Volume per atom, maximum zone-centre phonon frequency without LO shift and density across crystals that contain arsenic

For 12 crystals that contain arsenic, the table gives the volume per atom, maximum zone-centre phonon frequency without LO shift and density as SevenNet-0+D3(BJ) calculations in SevenNet 0.13.0 yield them.

```
crystal    structure  volume per atom (Å³)  max. phonon at Γ, no LO shift (cm⁻¹)  density (g/cm³)
AlGa4As5         R3m                  22.9                                 310.5            4.941
Ga3As2P        I-4m2                  21.9                                 335.3            4.936
In3As2P        I-4m2                  27.3                                 302.5            5.328
Ga3AlAs4        P3m1                  22.9                                 310.9            4.856
Al3Ga4As7         C2                  22.8                                 321.3            4.592
Ga2AsP           R3m                  21.4                                 346.1            4.755
Al2SbAsO8       P222                  14.9                                 830.0            3.508
In2AsP           R3m                  26.8                                 302.2            5.196
Al2AsP           R3m                  21.5                                 406.7            3.090
Al2AsNO8        P222                  14.5                                 969.1            2.580
Al2SbAs         Pmm2                  25.6                                 335.6            4.060
Al3SbAs2        P3m1                  24.7                                 341.8            3.944
```

A higher density usually goes with a lower maximum zone-centre phonon frequency without LO shift, although the trend is not strict. Ga2AsP and Al2SbAs run against this trend: Ga2AsP has the higher density (4.755 g/cm³ against 4.060 g/cm³), yet its maximum zone-centre phonon frequency without LO shift is higher, 346.1 cm⁻¹ against 335.6 cm⁻¹. At the top of the range in maximum zone-centre phonon frequency without LO shift stands Al2AsNO8 with 969.1 cm⁻¹. At the bottom stands In2AsP with 302.2 cm⁻¹.